**Crystals that contain nitrogen: calculated maximum zone-centre phonon frequency without LO shift, elastic constant C33, elastic constant C44 and transverse speed of sound**

The table lists the maximum zone-centre phonon frequency without LO shift, elastic constant C33, elastic constant C44 and transverse speed of sound of 14 crystals that contain nitrogen, calculated with PBEsol in VASP 6.6.1.

```json
[
  {"crystal": "TiMoN2", "structure": "P4/mmm", "max. phonon at Γ, no LO shift (cm⁻¹)": 524.0, "C33 (GPa)": 644.9, "C44 (GPa)": 105.59, "transverse speed of sound (km/s)": 4.276},
  {"crystal": "Y2InN3", "structure": "P-3m1", "max. phonon at Γ, no LO shift (cm⁻¹)": 560.5, "C33 (GPa)": 311.1, "C44 (GPa)": 81.90, "transverse speed of sound (km/s)": 3.771},
  {"crystal": "Sc2InN3", "structure": "I4/mmm", "max. phonon at Γ, no LO shift (cm⁻¹)": 571.5, "C33 (GPa)": 337.2, "C44 (GPa)": 137.10, "transverse speed of sound (km/s)": 4.751},
  {"crystal": "Y3Sc2InN6", "structure": "P-3m1", "max. phonon at Γ, no LO shift (cm⁻¹)": 586.1, "C33 (GPa)": 353.9, "C44 (GPa)": 106.67, "transverse speed of sound (km/s)": 4.459},
  {"crystal": "AlGa3P2N2", "structure": "P3m1", "max. phonon at Γ, no LO shift (cm⁻¹)": 601.4, "C33 (GPa)": 252.4, "C44 (GPa)": 51.91, "transverse speed of sound (km/s)": 3.667},
  {"crystal": "HfNb2N3", "structure": "I4/mmm", "max. phonon at Γ, no LO shift (cm⁻¹)": 607.6, "C33 (GPa)": 594.5, "C44 (GPa)": 70.95, "transverse speed of sound (km/s)": 3.600},
  {"crystal": "YScGaN3", "structure": "P3m1", "max. phonon at Γ, no LO shift (cm⁻¹)": 611.6, "C33 (GPa)": 378.1, "C44 (GPa)": 79.17, "transverse speed of sound (km/s)": 3.704},
  {"crystal": "Al2GaPN2", "structure": "P3m1", "max. phonon at Γ, no LO shift (cm⁻¹)": 701.1, "C33 (GPa)": 301.9, "C44 (GPa)": 50.88, "transverse speed of sound (km/s)": 3.942},
  {"crystal": "BeGeN2", "structure": "I-42d", "max. phonon at Γ, no LO shift (cm⁻¹)": 760.9, "C33 (GPa)": 344.2, "C44 (GPa)": 196.93, "transverse speed of sound (km/s)": 5.425},
  {"crystal": "ZnGeN2", "structure": "R3m", "max. phonon at Γ, no LO shift (cm⁻¹)": 766.5, "C33 (GPa)": 317.9, "C44 (GPa)": 70.54, "transverse speed of sound (km/s)": 3.649},
  {"crystal": "Hf3Sn3N8", "structure": "R3", "max. phonon at Γ, no LO shift (cm⁻¹)": 780.5, "C33 (GPa)": 194.3, "C44 (GPa)": 29.64, "transverse speed of sound (km/s)": 1.884},
  {"crystal": "GeSn2N4", "structure": "R3m", "max. phonon at Γ, no LO shift (cm⁻¹)": 786.7, "C33 (GPa)": 387.0, "C44 (GPa)": 94.43, "transverse speed of sound (km/s)": 3.913},
  {"crystal": "GaAl3N4", "structure": "P-4m2", "max. phonon at Γ, no LO shift (cm⁻¹)": 811.1, "C33 (GPa)": 278.8, "C44 (GPa)": 171.39, "transverse speed of sound (km/s)": 5.365},
  {"crystal": "Hf2CN4", "structure": "P-3m1", "max. phonon at Γ, no LO shift (cm⁻¹)": 2110.7, "C33 (GPa)": 345.2, "C44 (GPa)": 15.85, "transverse speed of sound (km/s)": 1.994}
]
```

Values of the elastic constant C44 range from 15.85 GPa for Hf2CN4 to 196.93 GPa for BeGeN2. Crystals with a higher elastic constant C44 tend to have a higher transverse speed of sound as well, though not without exceptions.

An exception is seen for HfNb2N3 and Al2GaPN2: HfNb2N3 has the higher elastic constant C44 of the two (70.95 GPa against 50.88 GPa), yet its transverse speed of sound is lower (3.600 km/s against 3.942 km/s). The 3 crystals that contain hafnium have a mean elastic constant C44 of 38.81 GPa, the others one of 104.23 GPa.